UPET 0.3.1 was used to calculate minimum optical phonon frequencies at the PET-OMAD-S level for 6 crystals of space group R-3m, and the table reports the values obtained. The column for mean atomic mass is derived from the composition alone.

```
crystal  mean atomic mass (u)  min. optical phonon at Γ (cm⁻¹)
CaCN2                      20                            245.0
LiAlO2                     16                            242.5
B6Sb                       27                            159.9
NaBiSe2                    97                             78.0
SrAs2C                     62                             68.5
Si3Sn                      51                            -79.3
```

The largest value of minimum optical phonon frequency is found for CaCN2, the smallest for Si3Sn. The two values are 245.0 cm⁻¹ and -79.3 cm⁻¹. Mean atomic mass and minimum optical phonon frequency tend to move in opposite directions in this table. The tendency does not hold for NaBiSe2 compared with Si3Sn. Although the mean atomic mass of NaBiSe2 is higher (97 u against 51 u), its minimum optical phonon frequency, 78.0 cm⁻¹, is higher than the -79.3 cm⁻¹ of Si3Sn. Phonon frequencies are tabulated in the usual convention, with imaginary frequencies entered as negative numbers. Any negative entry therefore marks the structure as unstable in its present form.